## Calculated band gaps of crystals that contain rubidium

Below are the band gaps of 10 crystals that contain rubidium. They were calculated, not measured. The method was PBE+D3(BJ), and the program was GPAW 26.7.0. The crystal structures had been relaxed with PBEsol before these calculations. The mean atomic mass depends only on the formula. It is not an output of the calculations.

| crystal | mean atomic mass (u) | band gap (eV) |
|---|---|---|
| RbKCl2 (R-3m) | 48.87 | 5.16 |
| Rb4GeS4 (P-43m) | 60.30 | 2.30 |
| RbPb2I5 (I4/mcm) | 141.80 | 1.94 |
| RbAgO (I4/mmm) | 69.78 | 1.56 |
| Rb2SeI3Cl3 (R3m) | 81.88 | 1.27 |
| CsRb3Au7Sn2 (R3m) | 154.27 | 0.00 |
| Cs2Rb2Au7Sn2 (R3m) | 157.92 | 0.00 |
| Rb4Au7Sn2 (R-3m) | 150.62 | 0.00 |
| Cs3RbAu7Sn2 (R3m) | 161.57 | 0.00 |
| RbSn2PCl6 (P4/mmm) | 56.66 | 0.00 |

The mean band gap is 0.00 eV for the 5 crystals that contain tin. For the rest it is 2.45 eV. Where the mean atomic mass is higher, the band gap is mostly smaller. An exception appears with RbPb2I5 and RbSn2PCl6. With 141.80 u, RbPb2I5 has the higher mean atomic mass, while RbSn2PCl6 has 56.66 u. The band gap of RbPb2I5, 1.94 eV, is larger than the 0.00 eV of RbSn2PCl6.